**Sheets that contain oxygen: maximum atomic spin moment and density of states near the Fermi level**

The table lists the maximum atomic spin moment and density of states near the Fermi level of 6 sheets that contain oxygen, calculated with PBE in SIESTA.

```
crystal  max. spin moment of an atom (μB)  DOS within 0.2 eV of the Fermi level (states/eV per atom)
FeCuO4                                2.2                                                      0.305
FeNiO4                                1.9                                                      0.358
FeCoO4                                2.1                                                      0.581
FeClO                                 3.9                                                      0.589
NiClO                                 0.5                                                      0.657
FeRhO4                                2.1                                                      0.775
```

FeRhO4 had the highest density of states near the Fermi level in the table (0.775 states/eV per atom), and FeCuO4 had the lowest density of states near the Fermi level (0.305 states/eV per atom). Comparing maximum atomic spin moment with density of states near the Fermi level for these crystals gave no clear tendency in either direction.